Table of crystals of three elements with their maximum atomic spin moment and density of states at the Fermi level

The following table collects calculated maximum atomic spin moment and density of states at the Fermi level for 10 crystals of three elements. We obtain them with PBE in FLEUR. The crystal structures come from an earlier relaxation with PBEsol. The formula alone fixes the mean atomic mass, so this column does not depend on the calculations.

```
crystal   structure  mean atomic mass (u)  max. spin moment of an atom (μB)  DOS at the Fermi level (states/eV per atom)
MnCoF4         Cmmm                  31.6                              4.32                                         1.29
ZnFeO2       P4/mmm                  38.3                              3.57                                         0.60
InFe3Rh4       Pmmm                  86.7                              3.20                                         1.00
InFe3Ir4       Pmmm                 131.4                              3.10                                         1.01
Fe2CoPd      P4/mmm                  69.3                              2.76                                         0.94
Fe3NiP        Pm-3m                  51.4                              2.08                                         1.20
NaVSe2         R-3m                  58.0                              1.85                                         1.56
LiVSe2         R-3m                  54.0                              1.84                                         1.46
ZrCo2Pt2     I4/mmm                 119.8                              1.65                                         0.78
AlCoCu         P3m1                  49.8                              1.09                                         0.89
```

Knowing the mean atomic mass of a crystal in this table tells us little about its density of states at the Fermi level. The density of states at the Fermi level ranges from 0.60 states/eV per atom for ZnFeO2 to 1.56 states/eV per atom for NaVSe2.